**Density, formation energy and volume per atom for crystals that contain antimony**

For a first look at crystals that contain antimony, the table shows the density, formation energy and volume per atom of 12 of them, as calculated with LDA in CP2K 2026.2. The mean atomic mass only depends on which atoms are in the formula, so it is not part of the calculated results.

| crystal | density (g/cm³) | formation energy (eV/atom) | mean atomic mass (u) | volume per atom (Å³) |
|---|---|---|---|---|
| MgSb2O6 (C2/m) | 5.4 | -1.61 | 40.42 | 12.32 |
| AlGa3SbN3 (Pmm2) | 5.4 | -0.51 | 49.99 | 15.35 |
| V3Sb2 (R-3m) | 7.7 | -0.16 | 79.27 | 17.05 |
| AlIn2SbN2 (I-4m2) | 6.3 | -0.43 | 67.73 | 17.80 |
| Al2GaSb2N (Cm) | 5.2 | -0.33 | 63.54 | 20.47 |
| Sb2S3 (Pnma) | 4.9 | -0.34 | 67.94 | 22.98 |
| GaIn3SbP3 (Pm) | 5.1 | -0.16 | 78.61 | 25.62 |
| Al3Ga2InSb4P2 (C2) | 4.7 | -0.24 | 73.68 | 25.93 |
| InSb (Immm) | 7.5 | -0.02 | 118.29 | 26.22 |
| AlIn2SbAs2 (I-4m2) | 5.3 | -0.22 | 88.04 | 27.57 |
| AlInSbAs (Pmm2) | 5.1 | -0.22 | 84.62 | 27.76 |
| ZnSnSb2 (I-42d) | 5.9 | -0.03 | 106.90 | 30.07 |

Crystals with a higher mean atomic mass mostly have a larger volume per atom as well. V3Sb2 and Sb2S3 go against this. With 79.27 u, V3Sb2 has the higher mean atomic mass (for Sb2S3 it is 67.94 u), but the volume per atom of V3Sb2, 17.05 Å³, is smaller than that of Sb2S3, 22.98 Å³. The largest volume per atom belongs to ZnSnSb2 (30.07 Å³), and the smallest to MgSb2O6 (12.32 Å³). Keep in mind that calculations like these don't tell us whether all of these crystals can actually be made. Some of them exist only on paper.